# Crystals that contain indium compared by volume per atom and formation energy

Using CP2K and the LDA method, we computed the volume per atom and formation energy for 9 crystals that contain indium, and the table gathers them in one place. Unlike the other columns, the mean atomic mass requires no calculation of the crystal. The formula alone fixes it.

| crystal | mean atomic mass (u) | volume per atom (Å³) | formation energy (eV/atom) |
|---|---|---|---|
| GaIn5Bi6 (P-4m2) | 158.1 | 28.281 | 0.004 |
| In3AsP2 (P3m1) | 80.2 | 25.778 | -0.210 |
| In2BrN (P-6m2) | 80.9 | 24.694 | -0.187 |
| InAgTeSe (P1) | 107.3 | 23.508 | -0.249 |
| AlIn3AsN3 (Pm) | 61.0 | 16.461 | -0.363 |
| AlGaIn2AsN3 (Pm) | 55.4 | 15.304 | -0.468 |
| InBiO3 (Pnma) | 74.4 | 13.505 | -1.508 |
| InN (WC type) | 64.4 | 12.877 | 0.353 |
| Al2GaInN4 (P3m1) | 36.8 | 11.656 | -1.060 |

There is a general tendency in the table for a higher mean atomic mass to go along with a larger volume per atom. The tendency does not hold everywhere. Compared with In3AsP2, InAgTeSe has a higher mean atomic mass (107.3 u against 80.2 u) but a smaller volume per atom (23.508 Å³ against 25.778 Å³). Likewise, when InBiO3 is compared with AlIn3AsN3, the mean atomic mass is higher for InBiO3 (74.4 u, against 61.0 u for AlIn3AsN3), but the volume per atom of InBiO3 is smaller than that of AlIn3AsN3, with 13.505 Å³ against 16.461 Å³. No crystal here exceeds GaIn5Bi6 in volume per atom, which reaches 28.281 Å³, and none falls below Al2GaInN4, at 11.656 Å³. If we separate the 3 crystals that contain aluminium from the rest, the mean volume per atom comes to 14.474 Å³ for that group and 21.441 Å³ for the others.